Here are 7 crystals that contain niobium with their minimum direct gaps, calculated with SCAN using GPAW. The crystal structures were relaxed with PBE before these calculations. The mean atomic mass in the table is not a calculated result. It follows directly from the formula.

| crystal | mean atomic mass (u) | minimum direct gap (eV) |
|---|---|---|
| NaLiTaNbSe6 (R3) | 78 | 0.8 |
| Li2NbBiO6 (R-3) | 41 | 1.8 |
| NaNbO2 (P6_3/mmc) | 37 | 1.9 |
| Li2NbBiO6 (Amm2) | 41 | 0.8 |
| KNbO3 (Amm2) | 36 | 3.6 |
| KNbAg2S4 (I-42m) | 59 | 1.1 |
| NaNbSe2 (P6_3/mmc) | 68 | 1.2 |

Broadly speaking, a crystal with a larger minimum direct gap has a lower mean atomic mass, but the pattern is not strict. Compare NaNbSe2 with Li2NbBiO6 (Amm2). The minimum direct gap of NaNbSe2 is larger (1.2 eV against 0.8 eV), and still its mean atomic mass of 68 u is higher than that of Li2NbBiO6 (Amm2), which is 41 u. Averaged over the 4 crystals that contain oxygen, the minimum direct gap comes to 2.0 eV. For the rest it is 1.0 eV.